## Computed change in volume per atom and distance to the site's neighbours across phosphorus-doped crystals

For 13 phosphorus-doped crystals, the change in volume per atom and distance to the site's neighbours were calculated in VASP 6.6.1 at the PBE+D3(BJ) level and are listed below.

| crystal | crystal structure | defect | change in volume (%) | mean distance to neighbours (Å) |
|---|---|---|---|---|
| Sn2Se3S | P3m1 | P-doped, cell of 24 atoms | -2.9 | 2.64 |
| SnSeS | P3m1 | P-doped, cell of 24 atoms | -2.6 | 2.61 |
| ZrHfS4 | P-3m1 | P-doped, cell of 36 atoms | -1.1 | 2.56 |
| ZrSe2 | CdI2 type | P-doped, cell of 27 atoms | -1.5 | 2.55 |
| In4TeSe2S | P3m1 | P-doped, cell of 32 atoms | -2.4 | 2.52 |
| HfTeSe | P3m1 | P-doped, cell of 27 atoms | -0.6 | 2.51 |
| ZrSeS | P6_3mc | P-doped, cell of 24 atoms | 1.0 | 2.50 |
| Re2SeS3 | Pm | P-doped, cell of 24 atoms | -1.2 | 2.48 |
| LiTi3S6 | P-3m1 | P-doped, cell of 30 atoms | -1.1 | 2.44 |
| WSeS | P3m1 | P-doped, cell of 36 atoms | -0.7 | 2.44 |
| NbW2MoSe8 | P-6m2 | P-doped, cell of 36 atoms | -0.7 | 2.42 |
| AlClO | Pmmn | P-doped, cell of 24 atoms | 5.4 | 2.40 |
| Al2SeS | R3m | P-doped, cell of 32 atoms | -0.5 | 2.32 |

Of all entries, P-doped Sn2Se3S has the largest distance to the site's neighbours at 2.64 Å, while P-doped Al2SeS has the smallest at 2.32 Å. Change in volume per atom and distance to the site's neighbours tend to move in opposite directions here, with some exceptions. One exception: P-doped HfTeSe has the larger change in volume per atom (-0.6 % against -1.1 % for P-doped LiTi3S6), yet its distance to the site's neighbours (2.51 Å) is larger than that of P-doped LiTi3S6 (2.44 Å).